For 13 films that contain barium, the table gives the surface energy and mean nearest-neighbour distance. The values come from calculations with SevenNet-l3i5, carried out in SevenNet.

| crystal | crystal structure | film | surface energy (J/m²) | mean nearest-neighbour distance (Å) |
|---|---|---|---|---|
| K2Ba3Sr3(11-20) | R3m | 7.1 Å | 0.0 | 4.208 |
| BaAg2SnS4(001) | I222 | 4.2 Å | 0.2 | 2.521 |
| BaClF(100) | P4/nmm | 4.4 Å | 0.3 | 2.747 |
| BaSrO2(110) | P4/mmm | 13.6 Å | 0.3 | 2.620 |
| BaCeO2F2(11-20) | R3m | 4.1 Å | 0.4 | 2.262 |
| BaNiCuAs2(100) | I-4m2 | 8.4 Å | 0.4 | 2.528 |
| Ba2PbO4(001) | I4/mmm | 13.3 Å | 0.5 | 2.345 |
| Ba2Sr2P2O(100) | I4/mmm | 12.1 Å | 0.6 | 2.823 |
| BaNi2As2(001) | C2/m | 3.9 Å | 0.7 | 2.415 |
| BaTa2O6(100) | Pbam | 9.1 Å | 0.7 | 2.012 |
| BaFe2AsP(100) | I4mm | 7.8 Å | 0.9 | 2.412 |
| BaSrTiO4(100) | I4mm | 5.9 Å | 1.0 | 2.154 |
| Ba2YTaO6(110) | Fm-3m | 11.9 Å | 1.2 | 2.171 |

The mean nearest-neighbour distance mostly falls as the surface energy rises. The tendency does not hold for Ba2Sr2P2O(100) and BaAg2SnS4(001). Although the surface energy is higher for Ba2Sr2P2O(100), at 0.6 J/m² compared with 0.2 J/m², its mean nearest-neighbour distance of 2.823 Å is larger than the 2.521 Å of BaAg2SnS4(001). Among these crystals, Ba2YTaO6(110) reaches the highest surface energy. The crystal with the lowest surface energy is K2Ba3Sr3(11-20).